For 8 crystals of space group Fm-3m, the table gives the minimum direct gaps as calculated with PBE in GPAW. Unlike the other values, the mean atomic mass follows directly from the formula.

| crystal | mean atomic mass (u) | minimum direct gap (eV) |
|---|---|---|
| CsTlBr3 | 115.4 | 1.0 |
| Tl3SbCl6 | 94.8 | 1.5 |
| Cs2ScInBr6 | 90.5 | 2.4 |
| In6PtGe2O9 | 65.2 | 1.6 |
| LaCl3 | 61.3 | 2.4 |
| Cs2TiCl6 | 58.5 | 2.2 |
| Sr2NbInO6 | 47.9 | 3.7 |
| LaYAl2O6 | 37.8 | 3.1 |

Sr2NbInO6 shows the largest minimum direct gap in the table, at 3.7 eV, while CsTlBr3 has the smallest, at 1.0 eV. In most cases, a higher mean atomic mass goes together with a smaller minimum direct gap. The tendency does not hold for Cs2ScInBr6 and Cs2TiCl6. With 90.5 u against 58.5 u, Cs2ScInBr6 has the higher mean atomic mass, yet its minimum direct gap (2.4 eV) is larger than that of Cs2TiCl6 (2.2 eV).